Table of formation energy and lattice parameter c for crystals of space group C2 that contain lead

The table below lists the formation energy and lattice parameter c of 10 crystals of space group C2 that contain lead, calculated with PBEsol in SIESTA.

| crystal | formation energy (eV/atom) | c (Å) |
|---|---|---|
| Si9Pb | 0.2826 | 5.363 |
| BaZn3Pb2O6 | −1.5671 | 6.633 |
| Si3Pb2C5 | 0.5210 | 7.409 |
| Sn3Pb2C5 | 1.0947 | 8.175 |
| In9Pb | 0.0031 | 5.458 |
| Ge3Pb2C5 | 0.9146 | 7.655 |
| SnPbSeS | −0.5931 | 8.437 |
| Ba2Zn3PbO6 | −1.8983 | 6.642 |
| GeSnPb6C4 | 1.2330 | 5.771 |
| Sn9Pb | −0.0186 | 6.322 |

The formation energy ranges from −1.8983 eV/atom for Ba2Zn3PbO6 up to 1.2330 eV/atom for GeSnPb6C4. The lattice parameter c and the formation energy vary largely independently of each other across the table.

For the 4 crystals that contain carbon, the mean formation energy is 0.9408 eV/atom, while the other crystals average −0.6319 eV/atom. In the series Si3Pb2C5 0.5210 eV/atom, Ge3Pb2C5 0.9146 eV/atom, Sn3Pb2C5 1.0947 eV/atom, only one element changes, moving down its group, and the formation energy goes up at every step. Keep in mind that these calculations say nothing about whether each crystal can be made. Some are known only from calculations.